# Surface energy, work function and density of states near the Fermi level for a set of films with (100) faces

For 9 films with (100) faces, we calculated surface energy, work function and density of states near the Fermi level with PBE, using VASP. The results are given in the following table.

| crystal | crystal structure | film | surface energy (J/m²) | work function (eV) | DOS within 0.2 eV of the Fermi level (states/eV per atom) |
|---|---|---|---|---|---|
| CaN2(100) | I4/mmm | 3.6 Å | 0.499 | 2.849 | 0.47 |
| NiPb3P4(100) | I-42m | 14.8 Å | 0.218 | 4.232 | 0.35 |
| ZrTi5N6(100) | C2/m | 6.5 Å | 1.451 | 3.034 | 0.38 |
| SrHfRu2Ge2(100) | Pmn2_1 | 4.4 Å | 0.956 | 2.977 | 0.52 |
| IrRu2(100) | Immm | 5.4 Å | 2.892 | 4.762 | 1.31 |
| Al4CuPt(100) | I422 | 6.1 Å | 1.306 | 4.368 | 0.46 |
| NbW2Si6(100) | C2/m | 12.0 Å | 2.217 | 4.318 | 0.52 |
| TiPtSiGe(100) | Pmn2_1 | 7.2 Å | 1.485 | 4.416 | 0.77 |
| AlNiPdBi(100) | Pmn2_1 | 12.5 Å | 0.935 | 4.371 | 0.47 |

The density of states near the Fermi level ranges from 0.35 states/eV per atom for NiPb3P4(100) to 1.31 states/eV per atom for IrRu2(100). When the crystals are compared pairwise, the one with the higher surface energy mostly has the higher density of states near the Fermi level too. An exception is found in ZrTi5N6(100) and CaN2(100). The surface energy is 1.451 J/m² for ZrTi5N6(100) and 0.499 J/m² for CaN2(100), so ZrTi5N6(100) has the higher surface energy, while its density of states near the Fermi level, 0.38 states/eV per atom, is lower than that of CaN2(100), 0.47 states/eV per atom.